**Calculated density, volume per atom and minimum direct gap for crystals of three elements**

Here are 13 crystals of three elements with their density, volume per atom and minimum direct gap. The values come from rSCAN calculations run in VASP. Mean atomic mass is just worked out from the formula, so it isn't a computed result like the other columns.

| crystal | density (g/cm³) | volume per atom (Å³) | mean atomic mass (u) | minimum direct gap (eV) |
|---|---|---|---|---|
| LiHF2 (R-3m) | 2.344 | 8.14 | 11.5 | 9.4 |
| AlBN2 (P-4m2) | 3.404 | 8.03 | 16.5 | 3.6 |
| HfPbO3 (cubic perovskite) | 10.337 | 13.93 | 86.7 | 2.9 |
| TiNF (half-Heusler) | 4.593 | 9.75 | 27.0 | 2.6 |
| LiZnP (half-Heusler) | 3.711 | 15.41 | 34.4 | 2.2 |
| AlInP2 (P3m1) | 3.689 | 22.93 | 50.9 | 2.1 |
| AlIn2P3 (I-4m2) | 4.072 | 23.76 | 58.3 | 1.8 |
| TiGeO4 (Cmmm) | 5.142 | 9.93 | 30.7 | 1.6 |
| HfNiSi (half-Heusler) | 9.322 | 15.75 | 88.4 | 1.4 |
| Ga3AlAs4 (P-43m) | 4.861 | 22.88 | 67.0 | 1.2 |
| AlInAs2 (R3m) | 4.742 | 25.53 | 72.9 | 1.0 |
| Hg4GeS6 (Cc) | 6.615 | 24.36 | 97.0 | 0.6 |
| NaSnSb (P6_3mc) | 4.562 | 31.97 | 87.8 | 0.5 |

The highest density here belongs to HfPbO3, at 10.337 g/cm³. The lowest density belongs to LiHF2, at 2.344 g/cm³. Broadly, the crystals with a higher density are the ones with a higher mean atomic mass, though there are exceptions. It doesn't hold for TiGeO4 and NaSnSb. With 5.142 g/cm³ against 4.562 g/cm³, TiGeO4 has the higher density of the two, yet its mean atomic mass (30.7 u) is lower than that of NaSnSb (87.8 u). The explanation for NaSnSb being less dense than TiGeO4, despite its heavier atoms, is space. Each atom in NaSnSb takes up 31.97 Å³, compared with 9.93 Å³ in TiGeO4, and density is mean atomic mass over volume per atom.